The table below lists the density, mean nearest-neighbour distance and formation energy of 15 crystals that contain hafnium, as calculated with MACE-MPA-0 in MACE 0.3.16. The mean atomic mass is taken from the chemical formula and does not depend on the calculations. Some of these crystals exist only on paper, and calculations like these cannot show whether all of them can be made.

| crystal | density (g/cm³) | mean nearest-neighbour distance (Å) | formation energy (eV/atom) | mean atomic mass (u) |
|---|---|---|---|---|
| ZrHfZn2O6 (P4/mmm) | 5.9 | 2.1617 | −2.10 | 50 |
| HfCoSi2Ge2 (R3m) | 7.5 | 2.4032 | −0.30 | 73 |
| Zr2HfTiS8 (C222) | 4.0 | 2.4735 | −1.34 | 55 |
| EuHfTiPbO6 (F-43m) | 8.5 | 2.1641 | −2.99 | 68 |
| ZrHf3N2 (Amm2) | 11.6 | 2.2391 | −1.29 | 109 |
| Hf2W3N5 (I4/mmm) | 14.6 | 2.1690 | −0.73 | 98 |
| HfSn (P2_13) | 10.9 | 2.9210 | −0.28 | 149 |
| Hf2TaN3 (Cm) | 14.0 | 2.2503 | −1.28 | 97 |
| HfW4C5 (P-6m2) | 15.1 | 2.1975 | −0.13 | 97 |
| Hf4CS2N (P312) | 11.3 | 2.3683 | −1.48 | 101 |
| HfTi3Si4 (Pm) | 5.9 | 2.4881 | −0.77 | 54 |
| Zr2HfTiS8 (P-42m) | 4.5 | 2.4679 | −1.24 | 55 |
| Sr3HfTaNbO9 (Amm2) | 6.9 | 2.1982 | −3.14 | 57 |
| Zr2HfGeS8 (C222) | 3.9 | 2.4801 | −1.04 | 58 |
| Zr2HfN3 (I4/mmm) | 9.3 | 2.2586 | −1.77 | 67 |

Of the crystals in the table, HfW4C5 has the highest density, at 15.1 g/cm³, and Zr2HfGeS8 the lowest density, at 3.9 g/cm³. For most pairs of crystals in the table, the one whose mean atomic mass is higher also has the higher density. Not every pair fits the tendency. The mean atomic mass of HfSn (149 u) is higher than that of HfW4C5 (97 u), but the density of HfSn, 10.9 g/cm³, is lower than the 15.1 g/cm³ found for HfW4C5. The lower density of HfSn compared with HfW4C5 comes from the space its atoms occupy rather than from their mass. Its volume per atom is 22.665 Å³, compared with 10.685 Å³ for HfW4C5, and this outweighs the heavier atoms. Another case that does not follow the tendency involves Zr2HfGeS8 and ZrHfZn2O6. The mean atomic mass of Zr2HfGeS8 is higher (58 u against 50 u), but its density of 3.9 g/cm³ is lower than that of ZrHfZn2O6, which is 5.9 g/cm³. The atoms of Zr2HfGeS8 are heavier than those of ZrHfZn2O6, yet Zr2HfGeS8 is less dense. The reason lies in the volume, since each atom occupies 24.360 Å³ in Zr2HfGeS8 and only 13.859 Å³ in ZrHfZn2O6, and density follows from mass divided by volume per atom. A mean density of 12.2 g/cm³ is found for the 5 crystals that contain nitrogen, and one of 7.3 g/cm³ for the remaining crystals.